### Summary of volume per atom and density for crystals that contain tellurium

The table below lists the volume per atom and density of 7 crystals that contain tellurium, as calculated with CHGNet 0.3.0 in the chgnet package. The mean atomic mass listed in the table is obtained from the formula and not from the calculations.

| crystal | structure | volume per atom (Å³) | density (g/cm³) | mean atomic mass (u) |
|---|---|---|---|---|
| Zn2TeSe | R3m | 26.597 | 5.265 | 84 |
| GeTe | wurtzite | 33.462 | 4.968 | 100 |
| In2CdTe4 | I-4 | 39.118 | 5.169 | 122 |
| SnTe | rock salt | 33.020 | 6.193 | 123 |
| Zn2Cd3Hg2Te7 | R3m | 34.462 | 6.066 | 126 |
| ZnPbTe2 | I4/mcm | 29.885 | 7.331 | 132 |
| Pb2TeSe | P4/mmm | 32.836 | 7.851 | 155 |

The data indicate that mean atomic mass and density tend to increase together. A higher mean atomic mass is mostly accompanied by a higher density. This does not hold for GeTe and Zn2TeSe. The mean atomic mass is 100 u for GeTe and 84 u for Zn2TeSe, whereas the density is 4.968 g/cm³ for GeTe and 5.265 g/cm³ for Zn2TeSe, so that the density of GeTe is lower. Heavier atoms would by themselves make GeTe denser than Zn2TeSe. They occupy more space, however (33.462 Å³ per atom against 26.597 Å³), and this accounts for its lower density. Of the crystals in the table, Pb2TeSe has the highest density, at 7.851 g/cm³, and GeTe has the lowest, at 4.968 g/cm³.